For 9 crystals of four elements, the density and mean nearest-neighbour distance were calculated with PBE using VASP. The results are given in the table.

| crystal | density (g/cm³) | mean nearest-neighbour distance (Å) |
|---|---|---|
| In2AgSn2Sb (P-6m2) | 7.3 | 3.055 |
| SrLaSn2O6 (R32) | 6.3 | 2.213 |
| SrGaSiH (P3m1) | 4.1 | 2.122 |
| Li2BiSbO4 (Pmma) | 6.2 | 2.144 |
| BaCdCl2F2 (R-3m) | 4.2 | 2.713 |
| Fe2NiRuB2 (Fmm2) | 8.4 | 2.187 |
| TiPdRu2Si2 (P-6m2) | 8.1 | 2.518 |
| Ga4Sb2AsP (P-4m2) | 5.0 | 2.531 |
| Ta3NbV2N6 (P-6) | 10.5 | 2.061 |

Within this table, the density cannot be inferred from the mean nearest-neighbour distance. The two show no clear trend. Among the listed crystals, the mean nearest-neighbour distance is largest for In2AgSn2Sb (3.055 Å) and smallest for Ta3NbV2N6 (2.061 Å).